Densities of states near the Fermi level across crystals of two elements

Here are 9 crystals of two elements with their densities of states near the Fermi level. The values come from PBE+D3 calculations run in CP2K. The geometries used here were relaxed with PBEsol first. Mean atomic mass is listed for reference. It follows from the formula.

| crystal | structure | mean atomic mass (u) | DOS within 0.2 eV of the Fermi level (states/eV per atom) |
|---|---|---|---|
| CdAu | WC type | 155 | 0.324 |
| MgPb2 | P-6m2 | 146 | 0.467 |
| InAg4 | P-6m2 | 109 | 0.245 |
| Ge3Sn | R3m | 84 | 0.060 |
| LaO | rock salt | 77 | 0.411 |
| LiAg2 | P2/m | 74 | 0.273 |
| LiAg | CsCl type | 57 | 0.286 |
| SrSi2 | I4_1/amd | 48 | 0.261 |
| LiZn | CsCl type | 36 | 0.300 |

The highest density of states near the Fermi level belongs to MgPb2 (0.467 states/eV per atom), the lowest to Ge3Sn (0.060 states/eV per atom). Within this table, knowing the mean atomic mass doesn't help much in guessing the density of states near the Fermi level.